Crystals of space group I-4m2 that contain antimony: maximum atomic spin moment and lattice parameter a

This table records the maximum atomic spin moment and lattice parameter a calculated for 6 crystals of space group I-4m2 that contain antimony. The unnamed code was used with PBE throughout. The column of mean atomic mass was derived from the formulas alone.

| crystal | mean atomic mass (u) | max. spin moment of an atom (μB) | a (Å) |
|---|---|---|---|
| CaCoPdSb2 | 90 | 1.036 | 4.4732 |
| FeSbO4 | 40 | 3.597 | 5.5300 |
| MnNiSb | 78 | 3.685 | 4.2094 |
| MnCuSb | 80 | 3.914 | 4.3191 |
| MnPtSb | 124 | 3.970 | 4.4510 |
| MnAuSb | 125 | 4.151 | 4.5876 |

Of the crystals in the table, FeSbO4 had the largest lattice parameter a, at 5.5300 Å, and MnNiSb the smallest, at 4.2094 Å. Within this table, no clear connection was found between the maximum atomic spin moment of a crystal and its lattice parameter a.